Crystals of space group P4mm that contain nitrogen compared by formation energy, density of states near the Fermi level and lattice parameter a

Take 9 crystals of space group P4mm that contain nitrogen. Their formation energy, density of states near the Fermi level and lattice parameter a were worked out with PBEsol in VASP, and that is what the table shows. Keep in mind that the calculations say nothing about whether each crystal can be made, and some of these exist only on paper.

| crystal | formation energy (eV/atom) | DOS within 0.2 eV of the Fermi level (states/eV per atom) | a (Å) |
|---|---|---|---|
| HfV3CN3 | −1.1488 | 0.76 | 2.984 |
| In3Cu3Bi2N2 | 0.3792 | 0.44 | 4.219 |
| In3Ag3Bi2N2 | 0.4144 | 0.40 | 4.402 |
| HfWMo2N2 | −0.7725 | 0.38 | 3.086 |
| Nb2W2CN | −0.6251 | 0.36 | 3.117 |
| Ta3Mo3N4 | −0.9005 | 0.33 | 3.021 |
| Ta3W3N4 | −0.8021 | 0.29 | 3.022 |
| Sr2GaAsN4 | −0.4240 | 0.28 | 3.811 |
| Sr2GaPN4 | −0.6148 | 0.25 | 3.717 |

- Every crystal holds the same place whether you rank by lattice parameter a or by formation energy.
- Averaged over the 3 crystals that contain tungsten, the lattice parameter a is 3.075 Å. For the remaining ones it is 3.692 Å.
- Of all the crystals here, the lattice parameter a is largest for In3Ag3Bi2N2 (4.402 Å) and smallest for HfV3CN3 (2.984 Å).